**Table of mean nearest-neighbour distance and surface energy: films with (110) faces that contain lead**

This table covers 12 films with (110) faces that contain lead. Their mean nearest-neighbour distance and surface energy come from PET-OMat-S calculations run in UPET 0.3.1.

| crystal | crystal structure | film | mean nearest-neighbour distance (Å) | surface energy (J/m²) |
|---|---|---|---|---|
| SnPbO3(110) | Cmcm | 9.3 Å | 2.12 | 0.668 |
| FeRu2Pb(110) | Heusler | 8.8 Å | 2.59 | 1.374 |
| PbS(110) | rock salt | 4.3 Å | 2.73 | 0.181 |
| Sn4PbSe5(110) | I4/mmm | 12.0 Å | 2.79 | 0.072 |
| SnPb4Se5(110) | I4/mmm | 6.1 Å | 2.81 | 0.090 |
| GePb(110) | zinc blende | 6.8 Å | 2.82 | 0.443 |
| MgPb2Te2Se(110) | I4mm | 6.3 Å | 2.86 | 0.095 |
| Pb4Se3S(110) | P4/mmm | 15.1 Å | 2.95 | 0.172 |
| LiPb(110) | CsCl type | 12.6 Å | 3.07 | 0.435 |
| PbTe(110) | rock salt | 9.3 Å | 3.09 | 0.189 |
| AgPb(110) | CsCl type | 7.8 Å | 3.09 | 0.326 |
| PbBi(110) | P4/mmm | 7.5 Å | 3.48 | 0.283 |

The largest mean nearest-neighbour distance in the table belongs to PbBi(110), at 3.48 Å, and the smallest to SnPbO3(110), at 2.12 Å. In this table, the mean nearest-neighbour distance and the surface energy show no clear relation.